### Single layers: work function and density of states near the Fermi level

Below, work function and density of states near the Fermi level for 6 single layers. All of it was calculated in GPAW 26.7.0 at the PBE level. Structure relaxation was done first, with rev-vdW-DF2, and the values here build on those structures.

```
crystal   work function (eV)  DOS within 0.2 eV of the Fermi level (states/eV per atom)
TaMoO4                 7.245                                                       0.31
In2SnSe4               5.218                                                       0.27
CoTe2                  4.902                                                       0.68
CdFeCl4                5.263                                                       0.64
TiPbTe3                4.877                                                       0.53
FeS                    4.830                                                       0.52
```

The density of states near the Fermi level spans from In2SnSe4, at 0.27 states/eV per atom, to CoTe2, at 0.68 states/eV per atom. Plot density of states near the Fermi level against work function for this set and you get a scatter without an obvious trend. The work function barely separates In2SnSe4 (5.218 eV) from CdFeCl4 (5.263 eV). The density of states near the Fermi level does: 0.27 states/eV per atom against 0.64 states/eV per atom.